# Results for crystals that contain oxygen: minimum direct gap and effective electron mass

Here we look at 13 crystals that contain oxygen. For each one the table gives minimum direct gap and effective electron mass, calculated with PBE using PySCF. The atomic positions and cell shapes had already been relaxed with PBEsol. The present calculations start from those structures.

| crystal | structure | minimum direct gap (eV) | electron mass (mₑ) |
|---|---|---|---|
| SrHf2PbO6 | Amm2 | 3.6 | 0.7 |
| BaZr2PbO6 | Pmm2 | 3.6 | 0.6 |
| Sr2HfPbO6 | P4/mmm | 1.4 | 0.2 |
| ScInAg2O4 | P-3m1 | 1.6 | 0.4 |
| TiO2 | P3_121 | 3.4 | 1.1 |
| ZrGeO4 | P4/nbm | 3.6 | 1.0 |
| Zr3HfO8 | P-43m | 4.3 | 1.2 |
| Ca2TiSnO6 | Pmm2 | 3.3 | 1.5 |
| SrTiO3 | cubic perovskite | 2.2 | 0.5 |
| SnO2 | P3_121 | 1.9 | 0.3 |
| ZrSnO3 | P4mm | 2.1 | 0.3 |
| BaHf2PbO6 | Pmm2 | 3.8 | 0.9 |
| HfTiPb2O6 | P4mm | 2.0 | 0.8 |

- Of all the crystals here, Zr3HfO8 has the largest minimum direct gap, with 4.3 eV. The smallest minimum direct gap is found for Sr2HfPbO6, with 1.4 eV.
- On the whole, a larger effective electron mass goes with a larger minimum direct gap in this table. A few crystals may not follow this.
- Not every pair fits. Compare Ca2TiSnO6 (effective electron mass 1.5 mₑ, minimum direct gap 3.3 eV) with BaHf2PbO6 (effective electron mass 0.9 mₑ, minimum direct gap 3.8 eV). The effective electron mass is larger for Ca2TiSnO6, and yet the minimum direct gap is smaller.
- The same kind of exception appears for TiO2 and SrHf2PbO6. Although TiO2 has the larger effective electron mass of the two (1.1 mₑ against 0.7 mₑ), its minimum direct gap of 3.4 eV is smaller than that of SrHf2PbO6, which is 3.6 eV.

We should keep one limit in mind. These calculations cannot tell us whether every crystal here can actually be made, and some exist only on paper.